### Crystals of four elements: degree of spin polarisation near the Fermi level and volume per atom

We ran PBEsol calculations in VASP for 12 crystals of four elements, and the table gives their degree of spin polarisation near the Fermi level and volume per atom. The mean atomic mass needs no calculation, since the formula already fixes it.

```
crystal     structure  degree of spin polarisation (%)  volume per atom (Å³)  mean atomic mass (u)
Co2Ni2SiGe      P-6m2                               13                10.851                 55.99
FeCoPb2O6       Fm-3m                               14                11.002                 62.52
HfTi2CrN4        Cmmm                               18                 9.560                 47.78
MnCo3Ni3Pt      P-4m2                               21                11.174                 75.36
CrFeAsP          P3m1                               26                13.346                 53.43
TaVBe2P2        P-6m2                               26                11.510                 51.98
MnPdTe2Se2       P2/m                               29                21.834                 95.75
Mn6InSnC2      P4/mmm                               38                11.421                 58.72
LiMn2InO4        Pmm2                               49                10.830                 36.95
Cr2AlCuSe6         R3                               52                18.991                 66.83
Fe2Pt2SnSb        R3m                               70                18.691                123.72
RbZrFeAs2       I-4m2                               94                25.341                 76.48
```

In most pairs, the crystal with the higher degree of spin polarisation near the Fermi level also has the larger volume per atom. LiMn2InO4 and CrFeAsP go against this. The degree of spin polarisation near the Fermi level is 49 % for LiMn2InO4 and 26 % for CrFeAsP, while the volume per atom is 10.830 Å³ for LiMn2InO4 and 13.346 Å³ for CrFeAsP, so LiMn2InO4 has the smaller volume per atom despite its higher degree of spin polarisation near the Fermi level. Another case that does not fit is HfTi2CrN4 compared with Co2Ni2SiGe. With 18 %, HfTi2CrN4 has a higher degree of spin polarisation near the Fermi level than Co2Ni2SiGe with 13 %, and still the volume per atom of HfTi2CrN4 (9.560 Å³) is smaller than that of Co2Ni2SiGe (10.851 Å³). Of all entries, RbZrFeAs2 has the highest degree of spin polarisation near the Fermi level (94 %) and Co2Ni2SiGe the lowest degree of spin polarisation near the Fermi level (13 %).